Films that contain potassium, band gap and mean nearest-neighbour distance

Here are band gap and mean nearest-neighbour distance for 10 films that contain potassium. All values come from PBEsol calculations run in SIESTA.

```
crystal,crystal structure,film,band gap (eV),mean nearest-neighbour distance (Å)
KNi2Se2(100),I4/mmm,7.8 Å,0.000,2.51
KMg3Hg2Bi3(100),–,"7 Å, Hg at the surface",0.000,3.05
KFe2As2(101),I4/mmm,3.6 Å,0.000,2.52
K2Sn2BiAs(10-10),–,"7 Å, Bi at the surface",0.000,2.95
K2Sn2SbAs(10-10),–,"7 Å, Sb at the surface",0.251,2.92
KSnAs(10-10),–,"7 Å, As at the surface",0.431,2.86
KInI2(010),–,"12 Å, K at the surface",1.358,3.34
KYS2(11-20),R-3m,8.1 Å,2.391,2.74
KCl(110),CsCl type,13.2 Å,4.723,3.20
K2Na3Cl5(100),I4/mmm,4.2 Å,5.045,2.75
```

Mean band gap: 0.170 eV for the 4 crystals that contain arsenic, 2.253 eV for all others. Sorting by band gap leaves the mean nearest-neighbour distance column without any clear trend.